Minimum direct gap and electron affinity across films that contain nitrogen

Each row is one of 9 films that contain nitrogen. The columns give minimum direct gap and electron affinity. Every value was calculated with PBEsol, using VASP.

| crystal | crystal structure | film | minimum direct gap (eV) | electron affinity (eV) |
|---|---|---|---|---|
| GaAlN2(100) | Pca2_1 | 5.4 Å | 2.428 | 3.50 |
| TaNO(100) | P2_1/c | 14.7 Å | 1.591 | 5.26 |
| SrSiN2(010) | P2_1/c | 3.6 Å | 1.547 | 1.70 |
| ScBN2(11-20) | P3m1 | 4.6 Å | 1.380 | 1.99 |
| YScInN3(11-20) | P3m1 | 8.3 Å | 0.802 | 2.81 |
| Sc5GaN6(010) | C2/m | 14.1 Å | 0.575 | 3.05 |
| ScAlN2(10-10) | R-3m | 5.3 Å | 0.525 | 4.09 |
| BaSrNF(11-20) | R3m | 5.8 Å | 0.456 | 1.85 |
| Sc3AlN4(100) | I4/mmm | 11.0 Å | 0.355 | 3.31 |

No clear trend links the minimum direct gap to the electron affinity here. TaNO(100) has the largest electron affinity in the table: 5.26 eV. SrSiN2(010) has the smallest: 1.70 eV.